Crystals of space group P2_1/c: band gap, mean nearest-neighbour distance and density

Using PBE in SIESTA, we obtained the band gap, mean nearest-neighbour distance and density of 9 crystals of space group P2_1/c. The table shows them. The mean atomic mass is not a calculated result. It follows from the formula.

| crystal | mean atomic mass (u) | band gap (eV) | mean nearest-neighbour distance (Å) | density (g/cm³) |
|---|---|---|---|---|
| HfWO4 | 71.05 | 0.0 | 2.03 | 9.711 |
| HfSiO4 | 45.10 | 3.0 | 1.85 | 7.302 |
| RuAs4 | 80.15 | 0.0 | 2.48 | 6.705 |
| ZrHfSe4 | 97.60 | 0.0 | 2.65 | 6.310 |
| PbSe2O5 | 55.64 | 2.4 | 1.87 | 5.645 |
| KAgO2 | 44.74 | 0.4 | 2.20 | 4.723 |
| CsBSe3 | 76.13 | 1.5 | 2.41 | 4.070 |
| BaPO3 | 43.26 | 5.3 | 1.80 | 4.002 |
| LiScBr2N2 | 39.95 | 0.0 | 2.04 | 2.774 |

Mean nearest-neighbour distance and band gap mostly run in opposite directions. A larger mean nearest-neighbour distance usually comes with a smaller band gap. An exception is CsBSe3. Its mean nearest-neighbour distance of 2.41 Å is larger than the 2.03 Å of HfWO4. Its band gap of 1.5 eV is larger than the 0.0 eV of HfWO4. ZrHfSe4 has the largest mean nearest-neighbour distance, 2.65 Å. BaPO3 has the smallest mean nearest-neighbour distance, 1.80 Å.